Calculations with r2SCAN in VASP provided the lattice parameter b, volume per atom and lattice parameter c of the 9 crystals of space group Aem2 that contain arsenic listed here.

| crystal | b (Å) | volume per atom (Å³) | c (Å) |
|---|---|---|---|
| MgGa2SiAs4 | 7.98 | 23.1 | 11.537 |
| Zn2GeSnAs4 | 8.17 | 24.0 | 11.538 |
| CdSiAs2 | 8.22 | 24.2 | 11.311 |
| CdGeAs2 | 8.38 | 25.5 | 11.556 |
| Cd2SiSnAs4 | 8.50 | 26.2 | 11.594 |
| MgZnSn2As4 | 8.43 | 26.5 | 11.943 |
| Cd2GeSnAs4 | 8.51 | 27.1 | 11.927 |
| CdSnAs2 | 8.68 | 28.6 | 12.130 |
| CdPbAs2 | 8.83 | 30.1 | 12.415 |

In this set, MgGa2SiAs4 has the smallest volume per atom, 23.1 Å³, and CdPbAs2 the largest, 30.1 Å³. As a tendency, the lattice parameter b is larger for the crystals with a larger volume per atom. MgZnSn2As4 and Cd2SiSnAs4 run against this tendency. The volume per atom is 26.5 Å³ for MgZnSn2As4 and 26.2 Å³ for Cd2SiSnAs4, but the lattice parameter b of MgZnSn2As4, 8.43 Å, is smaller than that of Cd2SiSnAs4, 8.50 Å. The volume per atom increases steadily down the group in the series CdSiAs2 24.2 Å³, CdGeAs2 25.5 Å³, CdSnAs2 28.6 Å³, CdPbAs2 30.1 Å³. Of the crystals in the table, 3 contain silicon. Their mean volume per atom is 24.5 Å³, while the others average 27.0 Å³.